# Computed formation energy, density and mean nearest-neighbour distance of selected crystals that contain antimony

The following table summarises formation energy, density and mean nearest-neighbour distance for 11 crystals that contain antimony. The values were computed in GPAW at the PBEsol level.

```
crystal                formation energy (eV/atom)  density (g/cm³)  mean nearest-neighbour distance (Å)
Al4SbAs2P (Pm)                            -0.3606            3.595                                 2.45
Zn3Sb2P4 (P-43m)                           0.2117            4.495                                 2.55
AlIn2Sb2As (P3m1)                         -0.1206            5.241                                 2.63
Ga4SbAs3 (P-43m)                          -0.2402            5.324                                 2.50
GaInSb2 (I-42d)                           -0.1068            5.681                                 2.69
Ba4BiSb (I4mm)                            -0.8478            5.748                                 3.54
MnCdSb2 (P4/nmm)                           0.2049            7.685                                 2.85
TiRuSb (half-Heusler)                     -0.4471            7.999                                 2.63
TaNb2SbC2S2 (Pmm2)                        -0.3833            8.088                                 2.33
AgSb (NiAs type)                           0.0712            8.323                                 2.82
AgAuSb (P4/nmm)                            0.0132           11.417                                 2.79
```

The formation energy and the mean nearest-neighbour distance do not appear to be related in any clear way here.